Crystals of four elements and their effective hole mass and formation energy

Listed here are 9 crystals of four elements with their effective hole mass and formation energy. All values were calculated with r2SCAN+D3(BJ)-ATM in the unnamed plane-wave code.

| crystal | structure | hole mass (mₑ) | formation energy (eV/atom) |
|---|---|---|---|
| HfZn2SiO6 | R3 | 3.0 | −2.6000 |
| YScTa2O8 | P2 | 2.5 | −3.5304 |
| Zn4SiSnO8 | F-43m | 2.4 | −1.8904 |
| HfSi2GeO8 | Pm | 1.7 | −2.7446 |
| LaY3Al4O12 | Im-3m | 0.8 | −3.5901 |
| MgZn3Cd2O6 | P31m | 0.6 | −1.6708 |
| Ga4TeSe2S | Cm | 0.4 | −0.6236 |
| Bi2Sb2Te3Se3 | Cm | 0.3 | −0.2414 |
| AlGa2As2P | P3m1 | 0.2 | −0.5191 |

At −0.2414 eV/atom, the formation energy of Bi2Sb2Te3Se3 is the highest in the table, while LaY3Al4O12 has the lowest, −3.5901 eV/atom. Crystals with a higher formation energy mostly have a smaller effective hole mass. For HfZn2SiO6 and LaY3Al4O12, the tendency is reversed. Although HfZn2SiO6 has the higher formation energy (−2.6000 eV/atom against −3.5901 eV/atom), its effective hole mass of 3.0 mₑ is larger than that of LaY3Al4O12, 0.8 mₑ. A mean formation energy of −2.6711 eV/atom holds for the 6 crystals that contain oxygen, against −0.4614 eV/atom for all others. A close match in formation energy does not mean a close match in effective hole mass: YScTa2O8 and LaY3Al4O12 have −3.5304 eV/atom and −3.5901 eV/atom, but 2.5 mₑ and 0.8 mₑ.